This section reports the mean nearest-neighbour distance and minimum optical phonon frequency of 7 crystals that contain manganese. The values were calculated with UPET, using PET-OMat-S.

| crystal | structure | mean nearest-neighbour distance (Å) | min. optical phonon at Γ (cm⁻¹) |
|---|---|---|---|
| MnCoNi2 | Pmm2 | 2.495 | 113.1 |
| MnAlNiAu | Pmmm | 2.684 | 48.9 |
| MnCdSe2 | P3m1 | 2.584 | 37.4 |
| Cs2MnCuI6 | P-3m1 | 3.105 | -35.4 |
| TiMnB | Fmmm | 2.244 | -263.4 |
| Y2MnAlO6 | R-3 | 1.986 | -512.7 |
| MnHO2 | Cmcm | 1.584 | -1292.3 |

When the crystals are compared in pairs, the one with the higher minimum optical phonon frequency usually also has the larger mean nearest-neighbour distance. This does not hold for MnCoNi2 compared with Cs2MnCuI6. With a higher minimum optical phonon frequency, 113.1 cm⁻¹ versus -35.4 cm⁻¹, MnCoNi2 nonetheless has a smaller mean nearest-neighbour distance, 2.495 Å versus 3.105 Å. In the table of phonon frequencies, negative values denote imaginary frequencies. Their presence indicates that the structure is not stable in this form.